# Table of band gap and ionisation energy: films with (0001) faces

Calculated values of band gap and ionisation energy follow for 12 films with (0001) faces. Method: PBE. Program: GPAW.

| crystal | crystal structure | film | band gap (eV) | ionisation energy (eV) |
|---|---|---|---|---|
| Ge(0001) | P6_3/mmc | 13.4 Å, H-capped | 0.00 | 4.400 |
| K3P(0001) | P6_3/mmc | 20.3 Å | 0.24 | 2.101 |
| Sn(0001) | P6_3/mmc | 3.9 Å, H-capped | 0.56 | 4.849 |
| SiGe(0001) | R-3m | 19.4 Å, H-capped | 0.80 | 4.578 |
| Cu3AgO2(0001) | R-3m | 9.2 Å | 0.90 | 5.376 |
| Ge15As2N18(0001) | – | 8 Å, As at the surface | 0.91 | 5.503 |
| In2Se3(0001) | R-3c | 9.4 Å | 1.11 | 6.211 |
| Sn3N4(0001) | P6_3/m | 3.5 Å | 1.17 | 6.057 |
| Si2SeO3(0001) | – | 7 Å, Se at the surface | 2.35 | 6.413 |
| GeO2(0001) | P3_121 | 11.6 Å | 3.32 | 8.301 |
| MgO(0001) | P6_3/mmc | 10.6 Å | 3.33 | 5.533 |
| SiO2(0001) | P3_121 | 7.3 Å | 3.70 | 8.167 |

The tendency is for the band gap to be larger in crystals whose ionisation energy is higher. In2Se3(0001) and MgO(0001) are an exception. The ionisation energy of In2Se3(0001), 6.211 eV, exceeds that of MgO(0001), 5.533 eV, yet the band gap of In2Se3(0001) is smaller: 1.11 eV against 3.33 eV. The ionisation energy hardly differs between Ge15As2N18(0001) and MgO(0001), 5.503 eV and 5.533 eV. Their band gap does: 0.91 eV and 3.33 eV. Taking the 5 crystals that contain oxygen, the ionisation energy averages 6.758 eV, against 4.814 eV for the remainder. GeO2(0001) has the highest ionisation energy in the table, at 8.301 eV, and K3P(0001) the lowest, at 2.101 eV.